For 14 crystals that contain silver, the density and volume per atom were calculated with PBE, using the unnamed code. The results are given in the following table.

| crystal | density (g/cm³) | volume per atom (Å³) |
|---|---|---|
| ZrAgO4 (P4/mmm) | 6 | 11.6 |
| Cu3Ag2RhIr6 (P1) | 16 | 14.4 |
| InAg2F5 (P6/mmm) | 6 | 14.7 |
| Mn3Ag (Fm-3m) | 7 | 15.1 |
| Ta3Ag (P4/mmm) | 15 | 17.9 |
| AgW (rock salt) | 13 | 19.0 |
| MnAg2 (fluorite) | 7 | 20.3 |
| Zr4Ag (P-6m2) | 6 | 25.0 |
| Ca2Ag2O (Fd-3m) | 4 | 25.8 |
| K2In2Ag3 (P6/mmm) | 6 | 26.1 |
| AgBr2 (P-4m2) | 4 | 33.5 |
| NaAg2I3 (P6/mmm) | 5 | 37.5 |
| SrAgI3 (P4/mmm) | 5 | 40.9 |
| InAg2I3 (P6/mmm) | 3 | 57.4 |

Of all entries, InAg2I3 has the largest volume per atom (57.4 Å³) and ZrAgO4 the smallest (11.6 Å³). As a tendency, the crystals whose volume per atom is larger show a lower density. One departure from this concerns AgW and ZrAgO4. Although the volume per atom of AgW is larger, at 19.0 Å³ against 11.6 Å³, its density is higher, at 13 g/cm³ against 6 g/cm³. AgW is the denser of the two even though its volume per atom is larger. The reason is that its atoms are heavier on average, 145.86 u against 43.85 u for ZrAgO4. Since density is the mean atomic mass divided by the volume per atom, the heavier atoms outweigh the additional volume.